For each of 12 point defects in crystals that contain zinc, the file records the change in volume per atom and gap between filled and empty levels as calculated with HISS using the unnamed code.

```
crystal	crystal structure	defect	change in volume (%)	gap between filled and empty levels (eV)
ZnWO4	P2/c	Hf-doped, cell of 24 atoms	1.04	0.18
Zn2Sn2SbAs3	C2	Hg-doped, cell of 32 atoms	1.33	0.74
ZnGeSb2	I-42d	Cd-doped, cell of 32 atoms	1.25	0.84
Zn3Hg2Se5	R3m	Cd-doped, cell of 30 atoms	1.47	1.08
Cu2ZnSnS4	I-4	Te-doped, cell of 32 atoms	1.13	1.28
ZnTe	wurtzite	P-doped, cell of 36 atoms	1.09	1.32
ZnS	P6_3mc	25% Sn	13.88	1.33
ZnGeAs2	I-42d	Si-doped, cell of 40 atoms	-0.46	1.60
Zn3Cd2Se4S	R3m	Mg-doped, cell of 40 atoms	-0.51	2.34
InGaZnO4	R3m	As-doped, cell of 28 atoms	1.26	3.10
ZnGeO3	Pnma	S-doped, cell of 40 atoms	3.68	4.41
ZnAl2O4	spinel	Ga-doped, cell of 56 atoms	0.58	7.12
```

The largest change in volume per atom in the table belongs to ZnS with 25% Sn (13.88 %), and the smallest to Mg-doped Zn3Cd2Se4S (-0.51 %). No consistent link between gap between filled and empty levels and change in volume per atom is apparent in these data. P-doped ZnTe (1.32 eV) and ZnS with 25% Sn (1.33 eV) are almost matched in gap between filled and empty levels, yet their change in volume per atom differs noticeably, at 1.09 % and 13.88 % respectively.